The values in the table are not measured but calculated: degree of spin polarisation near the Fermi level and net spin moment per atom for 9 crystals that contain manganese, obtained with PW91 in GPAW. A relaxation with PBEsol preceded these calculations and provided the crystal structures. The mean atomic mass is not a result of the calculations. It follows directly from the chemical formula.

```
crystal      structure  mean atomic mass (u)  degree of spin polarisation (%)  net moment per atom (μB)
MnFeNi3Pd3        Amm2                    76                            44.86                       1.2
MnFePd            P3m1                    72                             6.32                       2.1
YMnGa           P4/nmm                    71                            43.75                       0.8
Mn2Cu3            C2/m                    60                            23.00                       1.3
MnNi3       Cu3Au type                    58                            12.23                       1.1
Sr2MnS4         I4/mmm                    51                            35.48                       0.5
MnZnCd2O4         P3m1                    51                            57.67                       0.6
MnWO4             Cmmm                    50                            38.29                       0.7
Mn2AlB2           Cmmm                    32                             9.82                       0.1
```

Of the crystals in the table, MnZnCd2O4 has the highest degree of spin polarisation near the Fermi level, 57.67 %, and MnFePd the lowest, 6.32 %. The degree of spin polarisation near the Fermi level does not follow the net spin moment per atom in any clear way for these crystals.